## Lattice parameter a, density and lattice parameter b of crystals of space group C2/c that contain nitrogen

SIESTA calculations at the LDA level supplied the lattice parameter a, density and lattice parameter b of the 7 crystals of space group C2/c that contain nitrogen collected here.

\begin{tabular}{lrrr}
\hline
crystal & a (Å) & density (g/cm³) & b (Å) \\
\hline
TiTaNbN3 & 5.29 & 10.09 & 9.1349 \\
ZrTi2N3 & 5.29 & 6.30 & 9.1659 \\
Sc2AlN3 & 5.27 & 4.36 & 9.2013 \\
Sc2InN3 & 5.51 & 5.98 & 9.5508 \\
Sc2GaN3 & 5.32 & 5.34 & 9.3054 \\
HfTi2N3 & 5.25 & 8.84 & 9.1153 \\
ZrTaNbN3 & 5.47 & 10.42 & 9.2795 \\
\hline
\end{tabular}

HfTi2N3 has the smallest lattice parameter a in the set, 5.25 Å, while that of Sc2InN3 is the largest, at 5.51 Å. In most rows, lattice parameter a and lattice parameter b move together: a larger lattice parameter a usually comes with a larger lattice parameter b. TiTaNbN3 and Sc2AlN3 do not fit the pattern. The lattice parameter a of TiTaNbN3, 5.29 Å, is larger than that of Sc2AlN3, 5.27 Å, but its lattice parameter b is smaller: 9.1349 Å versus 9.2013 Å. Those that contain titanium, 3 in all, reach a mean lattice parameter a of 5.28 Å, while the remaining crystals average 5.39 Å. Compared with measurements, LDA usually gives slightly smaller volumes and hence slightly higher densities.